For 11 hafnium-doped crystals, the distance to the site's neighbours, change in volume per atom and maximum gap near the Fermi level were calculated with PBEsol in VASP. The results are listed in the table below.

| crystal | crystal structure | defect | mean distance to neighbours (Å) | change in volume (%) | max. gap near the Fermi level (eV) |
|---|---|---|---|---|---|
| Ga2InSb2As | I-4m2 | Hf-doped, cell of 30 atoms | 2.754 | 0.3 | 0.219 |
| Y2ScInN4 | R-3m | Hf-doped, cell of 32 atoms | 2.266 | -0.3 | 0.700 |
| Lu2CdS4 | spinel | Hf-doped, cell of 28 atoms | 2.552 | -1.2 | 0.952 |
| Sc2InN3 | Immm | Hf-doped, cell of 30 atoms | 2.214 | 0.2 | 1.057 |
| ZrSiC2 | R3m | Hf-doped, cell of 28 atoms | 2.126 | -0.2 | 1.110 |
| ScAlGaN3 | P3m1 | Hf-doped, cell of 24 atoms | 2.185 | 0.4 | 1.138 |
| Sr3Ti2O7 | I4/mmm | Hf-doped, cell of 24 atoms | 2.047 | 3.0 | 1.972 |
| ZrTi2Pb3O9 | Pm | Hf-doped, cell of 30 atoms | 2.042 | 1.6 | 2.210 |
| TiO2 | P2_1/c | Hf-doped, cell of 24 atoms | 2.090 | 2.6 | 2.336 |
| Li2TaNbO6 | R-3 | Hf-doped, cell of 40 atoms | 2.055 | 1.0 | 2.814 |
| SiO2 | P4_2/mnm | Hf-doped, cell of 24 atoms | 1.996 | 7.6 | 3.878 |

In most of the table, where the maximum gap near the Fermi level is larger, the distance to the site's neighbours is smaller. The tendency does not hold for Hf-doped TiO2 and Hf-doped Sr3Ti2O7. The maximum gap near the Fermi level of Hf-doped TiO2, 2.336 eV, is larger than that of Hf-doped Sr3Ti2O7, 1.972 eV, but its distance to the site's neighbours, 2.090 Å, is larger than the 2.047 Å of Hf-doped Sr3Ti2O7. The tendency is also broken by Hf-doped Li2TaNbO6 and Hf-doped ZrTi2Pb3O9. Although the maximum gap near the Fermi level of Hf-doped Li2TaNbO6 is larger, at 2.814 eV against 2.210 eV, its distance to the site's neighbours of 2.055 Å is larger than the 2.042 Å of Hf-doped ZrTi2Pb3O9.